## Density, minimum optical phonon frequency and maximum zone-centre phonon frequency without LO shift for a set of crystals of three elements

The following table summarises the density, minimum optical phonon frequency and maximum zone-centre phonon frequency without LO shift of 12 crystals of three elements, each calculated with SevenNet-0+D3(BJ) as implemented in SevenNet.

| crystal | structure | density (g/cm³) | min. optical phonon at Γ (cm⁻¹) | max. phonon at Γ, no LO shift (cm⁻¹) |
|---|---|---|---|---|
| ZnSnO2 | Cm | 5.6 | 55.54 | 536.5 |
| LaBiO3 | Pmm2 | 7.2 | -156.78 | 472.3 |
| KNbO3 | cubic perovskite | 4.5 | -185.69 | 469.9 |
| AlInO3 | I4/mcm | 6.2 | -256.83 | 887.9 |
| Sc4InN5 | Immm | 5.3 | 126.09 | 604.1 |
| NaTa3O8 | Pmmn | 6.7 | 52.53 | 976.9 |
| YAlO3 | Imma | 5.3 | 110.36 | 759.1 |
| Si3SnO8 | P3 | 2.6 | -55.70 | 1188.7 |
| Mg5SeS4 | Imm2 | 2.4 | 68.06 | 352.3 |
| Ga3As2P | I-4m2 | 4.9 | 76.31 | 335.3 |
| Si6SnC7 | R3m | 4.0 | 76.61 | 863.7 |
| Ga5In2N7 | I-4m2 | 6.4 | 71.15 | 633.5 |

The density ranges from 2.4 g/cm³ for Mg5SeS4 to 7.2 g/cm³ for LaBiO3. We find no clear connection between the minimum optical phonon frequency and the density for these crystals. Averaged over the 3 crystals that contain tin, the density is 4.1 g/cm³. For the others, the mean is 5.4 g/cm³. A negative frequency in this table is to be read as an imaginary one. This indicates that the structure, as given, is not a stable form.